Listed are 10 films with (001) faces with their net spin moment per atom and density of states near the Fermi level, all calculated with PBEsol as implemented in VASP.

```json
[
  {"crystal": "VO2(001)", "crystal structure": "P4_2/mnm", "film": "4.2 Å", "net moment per atom (μB)": 0.11, "DOS within 0.2 eV of the Fermi level (states/eV per atom)": 0.4},
  {"crystal": "Mg2MnB6(001)", "crystal structure": "C2/m", "film": "6.1 Å", "net moment per atom (μB)": 0.24, "DOS within 0.2 eV of the Fermi level (states/eV per atom)": 0.4},
  {"crystal": "Mn2AgPdAs2(001)", "crystal structure": "P-4m2", "film": "13.0 Å", "net moment per atom (μB)": 1.45, "DOS within 0.2 eV of the Fermi level (states/eV per atom)": 0.4},
  {"crystal": "YCrO4(001)", "crystal structure": "I4_1/a", "film": "8.4 Å", "net moment per atom (μB)": 0.17, "DOS within 0.2 eV of the Fermi level (states/eV per atom)": 0.4},
  {"crystal": "Ti4CuSi3(001)", "crystal structure": "–", "film": "10 Å, Cu at the surface", "net moment per atom (μB)": 0.16, "DOS within 0.2 eV of the Fermi level (states/eV per atom)": 0.9},
  {"crystal": "NaMoF6(001)", "crystal structure": "Fm-3m", "film": "8.3 Å", "net moment per atom (μB)": 0.12, "DOS within 0.2 eV of the Fermi level (states/eV per atom)": 0.9},
  {"crystal": "FeCo2Pd2(001)", "crystal structure": "C2/m", "film": "10.4 Å", "net moment per atom (μB)": 1.43, "DOS within 0.2 eV of the Fermi level (states/eV per atom)": 1.0},
  {"crystal": "FeCo3(001)", "crystal structure": "–", "film": "8 Å, Fe at the surface", "net moment per atom (μB)": 1.88, "DOS within 0.2 eV of the Fermi level (states/eV per atom)": 1.1},
  {"crystal": "NiCu(001)", "crystal structure": "C2/m", "film": "7.7 Å", "net moment per atom (μB)": 0.11, "DOS within 0.2 eV of the Fermi level (states/eV per atom)": 1.2},
  {"crystal": "CeTe(001)", "crystal structure": "rock salt", "film": "6.2 Å", "net moment per atom (μB)": 0.56, "DOS within 0.2 eV of the Fermi level (states/eV per atom)": 3.9}
]
```

The table gives no sign of a systematic relation between density of states near the Fermi level and net spin moment per atom.